# Table of maximum gap near the Fermi level and maximum atomic spin moment for point defects in crystals that contain magnesium

We calculated the maximum gap near the Fermi level and maximum atomic spin moment of 10 point defects in crystals that contain magnesium with PBE0. The runs were done in VASP 6.6.1. The table shows the results. Before these calculations, the structures were relaxed with r2SCAN.

```json
[
  {"crystal": "MgO", "crystal structure": "rock salt", "defect": "Ni-doped, cell of 54 atoms", "max. gap near the Fermi level (eV)": 6.3, "max. spin moment of an atom (μB)": 1.700},
  {"crystal": "MgSiO3", "crystal structure": "R3c", "defect": "Si vacancy, cell of 39 atoms", "max. gap near the Fermi level (eV)": 5.7, "max. spin moment of an atom (μB)": 0.546},
  {"crystal": "Mg5ZnO6", "crystal structure": "C2/m", "defect": "Mg vacancy (site 3 of 3), cell of 23 atoms", "max. gap near the Fermi level (eV)": 4.7, "max. spin moment of an atom (μB)": 0.265},
  {"crystal": "MgScGaO4", "crystal structure": "R3m", "defect": "Li-doped, cell of 28 atoms", "max. gap near the Fermi level (eV)": 4.6, "max. spin moment of an atom (μB)": 0.235},
  {"crystal": "Mg2TiSiO6", "crystal structure": "R3", "defect": "Mg-on-Ti antisite, cell of 40 atoms", "max. gap near the Fermi level (eV)": 4.2, "max. spin moment of an atom (μB)": 0.339},
  {"crystal": "MgS", "crystal structure": "rock salt", "defect": "Mg interstitial, cell of 55 atoms", "max. gap near the Fermi level (eV)": 3.4, "max. spin moment of an atom (μB)": 0.069},
  {"crystal": "Mg2Zn3O5", "crystal structure": "Imm2", "defect": "Mn-doped, cell of 30 atoms", "max. gap near the Fermi level (eV)": 3.2, "max. spin moment of an atom (μB)": 4.479},
  {"crystal": "MgSiN2", "crystal structure": "I-42d", "defect": "N interstitial, cell of 33 atoms", "max. gap near the Fermi level (eV)": 3.1, "max. spin moment of an atom (μB)": 0.464},
  {"crystal": "MgTe", "crystal structure": "wurtzite", "defect": "Mg vacancy, cell of 35 atoms", "max. gap near the Fermi level (eV)": 2.5, "max. spin moment of an atom (μB)": 0.300},
  {"crystal": "MgZn2O3", "crystal structure": "P3m1", "defect": "Ag-doped, cell of 48 atoms", "max. gap near the Fermi level (eV)": 1.7, "max. spin moment of an atom (μB)": 0.276}
]
```

- The maximum gap near the Fermi level varies without a clear pattern as the maximum atomic spin moment changes.
- The largest value of the maximum atomic spin moment is 4.479 μB, for Mn-doped Mg2Zn3O5. The smallest is 0.069 μB, for the Mg interstitial in MgS.
- Split the table into the 3 crystals that contain zinc and the rest. The mean maximum atomic spin moment is 1.673 μB for the first group and 0.522 μB for the second.